**Calculated distance to the site's neighbours and change in volume per atom of point defects in crystals that contain oxygen**

Here we compare 11 point defects in crystals that contain oxygen. For each, the table gives the distance to the site's neighbours and change in volume per atom. These were calculated with PET-OMat-S, using UPET.

```
crystal	crystal structure	defect	mean distance to neighbours (Å)	change in volume (%)
NbO2	I4_1/a	V-doped, cell of 24 atoms	2.1259	-0.534
Nb2O5	C2/c	F-doped, cell of 28 atoms	2.2714	0.367
Bi2TeO2	I4/mmm	10% P	2.6543	5.682
LaVO4	I4_1/amd	W-doped, cell of 36 atoms	1.8130	1.376
Ge3PbO8	Immm	Ga-doped, cell of 24 atoms	2.0070	0.981
Sr3V2O8	R-3m	16.7% In	2.7470	-1.147
VO2	P4_2/mnm	In-doped, cell of 24 atoms	2.1376	3.317
SiGe3O8	P2/m	3.12% N	1.8882	0.427
Mg2Zn3O5	Cm	Ga-doped, cell of 30 atoms	1.9126	0.729
YAl3O6	R3	16.7% Ge	2.1851	6.520
InGaZnO4	R3m	Sb-doped, cell of 28 atoms	2.1925	4.613
```

The range of the distance to the site's neighbours runs from 1.8130 Å for W-doped LaVO4 to 2.7470 Å for Sr3V2O8 with 16.7% In. The distance to the site's neighbours does not follow the change in volume per atom in any clear way. Neither rises nor falls with the other.